The effective hole mass, band gap, density and mean nearest-neighbour distance listed here for 10 crystals that contain cadmium are calculated values. We obtained them with r2SCAN in the unnamed plane-wave code.

| crystal | hole mass (mₑ) | band gap (eV) | density (g/cm³) | mean nearest-neighbour distance (Å) |
|---|---|---|---|---|
| Cd2Sn2AsP3 (C2) | 0.12 | 0.56 | 4.994 | 2.55 |
| CdSnAsP (Cc) | 0.08 | 0.35 | 5.204 | 2.56 |
| Mg2Cd2HgTe2Se3 (P1) | 0.32 | 1.38 | 5.255 | 2.65 |
| Cd2Pb2TeS3 (R3m) | 0.38 | 1.01 | 5.483 | 2.70 |
| BeCd5Te4Se2 (P3m1) | 0.31 | 0.72 | 5.540 | 2.66 |
| MgZn6CdO8 (Cm) | 0.65 | 1.30 | 5.543 | 1.98 |
| ZnCd2Hg2S5 (Cm) | 0.26 | 0.86 | 5.814 | 2.46 |
| Zn3CdO4 (P-4m2) | 0.39 | 0.66 | 6.047 | 2.00 |
| Ta2ZnCd3N6 (C2/m) | 0.57 | 1.43 | 9.596 | 2.12 |
| HfCdN2 (P3m1) | 0.39 | 1.45 | 9.708 | 2.18 |

As a rule, the band gap is larger where the effective hole mass is larger. This is a tendency, not a strict law. Compare MgZn6CdO8 with HfCdN2. Although MgZn6CdO8 has the larger effective hole mass (0.65 mₑ, against 0.39 mₑ), its band gap of 1.30 eV is smaller than the 1.45 eV of HfCdN2. The same happens for Zn3CdO4 and Mg2Cd2HgTe2Se3. Although Zn3CdO4 has a larger effective hole mass (0.39 mₑ, against 0.32 mₑ for Mg2Cd2HgTe2Se3), its band gap is smaller, at 0.66 eV compared with 1.38 eV. On average, the effective hole mass is 0.47 mₑ for the 4 crystals that contain zinc, and 0.27 mₑ for the rest. Keep in mind that these calculations say nothing about whether each crystal can be made. Some have never been made and exist only on paper.